The table lists the refractive index at 589 nm and effective hole mass of 13 crystals that contain copper, calculated with r2SCAN in VASP 6.6.1.

| crystal | refractive index at 589 nm | hole mass (mₑ) |
|---|---|---|
| CuCSN (P6_3mc) | 2.433 | 0.789 |
| CuBSeS (I2_12_12_1) | 3.243 | 0.656 |
| CuSeCN (P6_3mc) | 2.427 | 0.581 |
| MgCuAgSiSe4 (I-4) | 2.987 | 0.426 |
| CuTeCN (P6_3mc) | 2.579 | 0.378 |
| GaInCu2S4 (I-42m) | 2.948 | 0.362 |
| AlGaCu2Se4 (I-4) | 3.472 | 0.346 |
| ZnCuAgSiSe4 (I-4) | 3.062 | 0.299 |
| Cu2SiSe3 (Cc) | 3.302 | 0.291 |
| CuSiSbS (R3m) | 3.845 | 0.289 |
| GaCuSe2 (I-42d) | 3.536 | 0.211 |
| CdCu2SiTe4 (Ama2) | 3.328 | 0.198 |
| CdCu2SiTe4 (I-42m) | 3.250 | 0.195 |

Among the listed crystals, the refractive index at 589 nm of CuSiSbS is highest and that of CuSeCN is lowest, with 3.845 and 2.427 respectively. Crystals with a larger effective hole mass tend to have a lower refractive index at 589 nm.

An exception to this tendency is CuBSeS: its effective hole mass is larger than that of CuTeCN (0.656 mₑ against 0.378 mₑ), yet its refractive index at 589 nm is higher (3.243 against 2.579). An additional exception is observed when AlGaCu2Se4 is compared with CdCu2SiTe4 (I-42m). The effective hole mass of AlGaCu2Se4 is larger (0.346 mₑ against 0.195 mₑ), whereas its refractive index at 589 nm (3.472) is higher than that of CdCu2SiTe4 (I-42m) (3.250). Of the crystals listed, 3 contain carbon. Their mean refractive index at 589 nm is 2.480, against 3.297 for the remaining entries.